Density of states near the Fermi level and work function of films with (100) faces

The values in this table are calculated density of states near the Fermi level and work function for 8 films with (100) faces, obtained with rev-vdW-DF2 as implemented in CP2K 2026.2. The crystal structures were relaxed beforehand with PBE.

```
crystal        crystal structure    film  DOS within 0.2 eV of the Fermi level (states/eV per atom)  work function (eV)
YScPb(100)                I4/mmm   9.0 Å                                                       1.51               3.594
TiNbP2(100)                 Imm2   9.9 Å                                                       0.82               4.746
TiGaSb(100)                 Fdd2   5.3 Å                                                       0.81               4.502
YPt2Si2(100)              P4/nmm   6.3 Å                                                       0.71               4.612
TiSi(100)                   Pnma   9.8 Å                                                       0.57               3.099
Ti2SiGe3(100)                 C2   8.7 Å                                                       0.56               4.470
AlIn6(100)                  C2/m  11.7 Å                                                       0.50               4.065
LaRuSi3(100)                I4mm   8.5 Å                                                       0.44               4.208
```

Sorting the crystals by work function reveals no clear pattern in the density of states near the Fermi level. Splitting the table gives a mean density of states near the Fermi level of 0.57 states/eV per atom for the 4 crystals that contain silicon and 0.91 states/eV per atom for all others.